We calculated the volume per atom and Debye temperature of 13 crystals that contain phosphorus. The method was PET-OMat-S. The program was UPET. The results are collected in the table below. The average atomic mass is given for reference. It follows from the formula of each crystal.

| crystal | volume per atom (Å³) | elastic Debye temperature (K) | mean atomic mass (u) |
|---|---|---|---|
| SrCdPCl (Pmm2) | 27.191 | 207 | 66.6 |
| Ga4BiSbAsP (Cm) | 26.932 | 251 | 89.4 |
| Ga3Sb2P (Imm2) | 26.655 | 284 | 80.6 |
| AlIn7P8 (P-42m) | 25.635 | 309 | 67.4 |
| Al2GaIn3As3P3 (P31m) | 25.000 | 309 | 65.5 |
| Ga7Sb2As2P3 (R3m) | 24.182 | 313 | 69.6 |
| Al6Sb2As3P (Pm) | 25.173 | 349 | 55.1 |
| Zn2Ge2SbP3 (C2) | 22.507 | 349 | 61.3 |
| Al3Ga2In3P3N5 (Cm) | 16.147 | 446 | 45.5 |
| PdP2 (Pa-3) | 15.919 | 483 | 56.1 |
| Nb3VP4 (Pmm2) | 15.552 | 568 | 56.7 |
| Al3P2N (Imm2) | 16.763 | 606 | 26.2 |
| Al4PN3 (R3m) | 12.616 | 731 | 22.6 |

A pattern appears when we sort by volume per atom. As the volume per atom becomes larger, the Debye temperature mostly becomes lower. Some crystals may break the pattern. Here is one exception. The volume per atom of Al3P2N is 16.763 Å³, and that of PdP2 is 15.919 Å³. So Al3P2N has the larger volume per atom. But the Debye temperature of Al3P2N is higher: 606 K, compared with 483 K for PdP2. Keep one limit in mind. These calculations do not show whether all of these crystals can be made. Some are known only on paper.